The band gap and effective hole mass of crystals of space group I-4m2

For 11 crystals of space group I-4m2, the band gap and effective hole mass were calculated with PBE using Quantum ESPRESSO, and the results are collected in the following table. Structural relaxation had been carried out with PBEsol before the properties were calculated.

```
crystal,band gap (eV),hole mass (mₑ)
Ga5SbAs2P2,0.5,0.11
Ga2InP3,1.2,0.19
Si9Ge,0.5,0.21
Ga2InN3,0.7,0.23
ScTaO4,2.8,1.80
LaTa2AgO7,1.3,2.01
ZrHfSi2O8,4.9,2.42
ZrHf2SiO8,4.3,2.71
YScP2O8,4.4,2.71
YTaO4,2.7,2.89
HfGeO4,3.1,3.76
```

The effective hole mass ranges from 0.11 mₑ for Ga5SbAs2P2 to 3.76 mₑ for HfGeO4. On the whole, the effective hole mass follows the band gap, with crystals of larger band gap mostly showing a larger effective hole mass.

The trend does not hold for every pair. For ZrHfSi2O8 the band gap is 4.9 eV, larger than the 2.7 eV of YTaO4, but the effective hole mass of ZrHfSi2O8 is 2.42 mₑ, which is smaller than the 2.89 mₑ found for YTaO4. Taking the 7 crystals that contain oxygen as one group, their mean effective hole mass comes to 2.61 mₑ, against 0.18 mₑ for all other crystals in the table.